For 10 crystals of space group R3 that contain selenium, the band gaps were calculated with PBEsol. The calculations were run in GPAW 26.7.0, and the results are collected in the table. The mean atomic mass is derived from the formula of each crystal rather than calculated.

```
crystal	mean atomic mass (u)	band gap (eV)
AlGa2InSe6	75.51	0.000
AlGaIn2Se6	80.02	0.000
Al2Se3	58.18	1.091
Pt3Se4S2	107.25	0.000
Na2WGeSe6	77.63	0.000
Mg3Zn3Se2S4	46.27	2.084
Mg2SiGeSe6	62.32	0.248
TiCr3Se6	67.77	0.000
ScAlGaInSe6	73.03	0.767
Mg3SeS2	36.00	2.978
```

A mean band gap of 1.770 eV is found for the 3 crystals that contain magnesium, compared with 0.265 eV for the rest. When the crystals are compared by band gap, those with the larger values are mostly found to have a lower mean atomic mass. An exception is found for ScAlGaInSe6 and Mg2SiGeSe6: the band gap of ScAlGaInSe6 is larger (0.767 eV against 0.248 eV), yet its mean atomic mass is higher (73.03 u against 62.32 u).